Computed values: band gaps of crystals that contain selenium

In this example, Quantum ESPRESSO 7.5 and PBE+D3 were used to calculate the band gaps for 13 crystals that contain selenium, and the results are collected in the table below. One detail to keep in mind is that the crystal structures were relaxed with PBE+D3(BJ) before these calculations were made. Keep in mind that the mean atomic mass needs no calculation of this kind, since the formula already fixes it.

| crystal | structure | mean atomic mass (u) | band gap (eV) |
|---|---|---|---|
| Ga3InSe2S2 | P3m1 | 68.3 | 0.94 |
| Sb2Se3 | Pnma | 96.1 | 0.77 |
| Sn2SeS3 | P3m1 | 68.8 | 0.58 |
| In6TeSe3S2 | Cm | 93.1 | 0.46 |
| Ga2TeSe | P-3m1 | 86.5 | 0.38 |
| InSe | P6_3/mmc | 96.9 | 0.35 |
| SnSe2 | CdI2 type | 92.2 | 0.32 |
| InSe | R3m | 96.9 | 0.28 |
| Sb4Te3Se3 | Pm | 110.7 | 0.27 |
| Bi2TeSe | P3m1 | 156.1 | 0.00 |
| As2Te2Se | C2/m | 96.8 | 0.00 |
| InAuSeS | P3m1 | 105.7 | 0.00 |
| BiSbTe2Se | P2_1/m | 133.0 | 0.00 |

As a general pattern, the mean atomic mass tends to be lower where the band gap is larger. Some crystals may not follow it. Looking closely, Sb2Se3 and Ga2TeSe do not fit the pattern. The band gap is 0.77 eV for Sb2Se3 and 0.38 eV for Ga2TeSe, while the mean atomic mass is 96.1 u for Sb2Se3 and 86.5 u for Ga2TeSe, so the mean atomic mass of Sb2Se3 is higher. Of the crystals listed, 6 contain tellurium. Their mean band gap is 0.18 eV, while the others have a mean of 0.46 eV.